We calculated distance to the site's neighbours and change in volume per atom for 6 point defects in crystals that contain tin. The method was SCAN, and the program was GPAW.

| crystal | crystal structure | defect | mean distance to neighbours (Å) | change in volume (%) |
|---|---|---|---|---|
| GeSnTeSe | Pmm2 | 12.5% Cu, −0.75% biaxial strain in the (001) plane | 2.640 | -0.3 |
| SnSe | rock salt | 25% Bi | 3.018 | 1.5 |
| AuSn | NiAs type | 25% Ga | 2.834 | 1.3 |
| Si7Sn | P-4m2 | 14.3% Ga | 2.448 | 2.3 |
| SiGe5Sn2 | P3m1 | 20% P | 2.540 | -0.5 |
| Si3Ge3Sn2 | P3m1 | Bi-doped, cell of 32 atoms | 2.680 | 1.2 |

SnSe with 25% Bi has the largest distance to the site's neighbours in the table, at 3.018 Å. Si7Sn with 14.3% Ga has the smallest, at 2.448 Å. Knowing the change in volume per atom of a crystal here says little about its distance to the site's neighbours. The mean distance to the site's neighbours is 2.556 Å among the 3 crystals that contain silicon. It is 2.831 Å among the others.